**Calculated longitudinal speed of sound, band gap and Poisson's ratio for crystals of three elements**

The longitudinal speed of sound, band gap and Poisson's ratio of 7 crystals of three elements were computed in Quantum ESPRESSO 7.5 at the PBEsol level and are listed here.

```
crystal	structure	longitudinal speed of sound (km/s)	band gap (eV)	Poisson's ratio
Hf2CoPd	Heusler	4.074	0.00	0.41
Mg2TeSe	Cm	3.999	1.99	0.36
TiIrO4	Cmmm	7.014	0.00	0.33
BaMoO4	I4_1/a	4.418	4.05	0.33
RbLaO2	R-3m	4.677	3.36	0.28
GaAl3As4	P-4m2	5.539	1.33	0.26
SiGe3O8	Immm	8.732	2.28	0.25
```

The longitudinal speed of sound ranges from 3.999 km/s for Mg2TeSe to 8.732 km/s for SiGe3O8. Crystals with a higher Poisson's ratio mostly have a lower longitudinal speed of sound. The tendency fails for TiIrO4 and RbLaO2. Although TiIrO4 has the higher Poisson's ratio, 0.33 against 0.28, its longitudinal speed of sound of 7.014 km/s is higher than the 4.677 km/s of RbLaO2. A mean longitudinal speed of sound of 6.210 km/s holds for the 4 crystals that contain oxygen. The remaining ones average 4.537 km/s.